The values of maximum atomic spin moment and volume per atom below were calculated, not measured. They cover 18 crystals of space group Fm-3m and were obtained with PBE in VASP 6.6.1. No calculation was needed for the mean atomic mass. The formula gives it.

| crystal | max. spin moment of an atom (μB) | mean atomic mass (u) | volume per atom (Å³) |
|---|---|---|---|
| Sc6Co16Si7 | 0.45 | 49 | 12.7 |
| Nb6Ni16Si7 | 0.00 | 58 | 12.3 |
| Al2Ni21B6 | 0.00 | 47 | 9.8 |
| Mn21Sn2B6 | 2.23 | 50 | 10.6 |
| Fe20Pd3As6 | 2.50 | 65 | 13.3 |
| Nb6Ni16Ge7 | 0.00 | 69 | 13.0 |
| Zn2GaNi20B6 | 0.00 | 50 | 9.9 |
| Fe21Re2C6 | 2.67 | 56 | 9.8 |
| Hf9In14Fe6Co | 0.00 | 120 | 19.6 |
| Ti6Be15Co8 | 0.00 | 31 | 10.3 |
| Co3Ni20P6 | 2.06 | 53 | 11.4 |
| Mn6Zn15Au8 | 3.59 | 100 | 16.3 |
| Cr6Ga16Co7 | 2.58 | 63 | 13.8 |
| V2Fe12Ni9B6 | 1.71 | 47 | 9.9 |
| V2Ru21B6 | 0.00 | 79 | 12.3 |
| BaCaMn2O6 | 2.68 | 38 | 11.6 |
| Nb6Mn16Ge7 | 1.77 | 67 | 13.4 |
| Al3Ni20B6 | 0.00 | 46 | 9.9 |

In these data, the maximum atomic spin moment does not follow the volume per atom in any clear way. The 4 crystals that contain manganese have a mean maximum atomic spin moment of 2.57 μB. The others average 0.85 μB.

Volumes from PBE tend to be slightly larger than measured ones. So the densities come out slightly too low.